# Band gaps across crystals of space group P6_3mc

For 7 crystals of space group P6_3mc, the band gaps were computed at the PBE level with GPAW. The table gives the results. Structures used here come from earlier relaxations with PBE+D3(BJ). The mean atomic mass is not a result of the calculations. It follows directly from the formula. Calculations with PBE usually underestimate band gaps relative to measurement.

<table>
<tr><th>crystal</th><th>band gap (eV)</th><th>mean atomic mass (u)</th></tr>
<tr><td>PtO2</td><td>1.32</td><td>75.7</td></tr>
<tr><td>SnS2</td><td>1.08</td><td>60.9</td></tr>
<tr><td>HfSeS</td><td>0.57</td><td>96.5</td></tr>
<tr><td>MoTeSe</td><td>0.55</td><td>100.8</td></tr>
<tr><td>TaSeS</td><td>0.00</td><td>97.3</td></tr>
<tr><td>NbSeS</td><td>0.00</td><td>68.0</td></tr>
<tr><td>TiSeS</td><td>0.00</td><td>53.0</td></tr>
</table>

We find no clear link between the band gap and the mean atomic mass for this set of crystals.